The table lists the Fermi velocities of 11 crystals that contain nitrogen, calculated with PBEsol in SIESTA 5.4.2. The crystal structures had been relaxed with LDA beforehand. Unlike the other columns, the mean atomic mass is fixed by the chemical formula.

| crystal | structure | mean atomic mass (u) | mean Fermi velocity (×10⁵ m/s) |
|---|---|---|---|
| HfMoN2 | P-3m1 | 75.61 | 3.946 |
| TiTaN2 | P-6m2 | 64.21 | 3.999 |
| HfTiN2 | P4/mmm | 63.59 | 7.966 |
| HfWN2 | P-6m2 | 97.59 | 2.813 |
| TaMoN2 | P-6m2 | 76.23 | 3.674 |
| HfMoN2 | P-6m2 | 75.61 | 2.972 |
| TaNbN2 | P-6m2 | 75.47 | 4.712 |
| ZrTaN2 | P-6m2 | 75.05 | 4.673 |
| MoN | NiAs type | 54.98 | 7.083 |
| Ti2CN | R-3m | 30.44 | 6.317 |
| TiTaCN | R3m | 63.71 | 7.088 |

The Fermi velocity tends to fall as the mean atomic mass rises. An exception: HfTiN2, with a higher mean atomic mass than Ti2CN (63.59 u against 30.44 u), has a Fermi velocity of 7.966 ×10⁵ m/s, which is higher than the 6.317 ×10⁵ m/s of Ti2CN.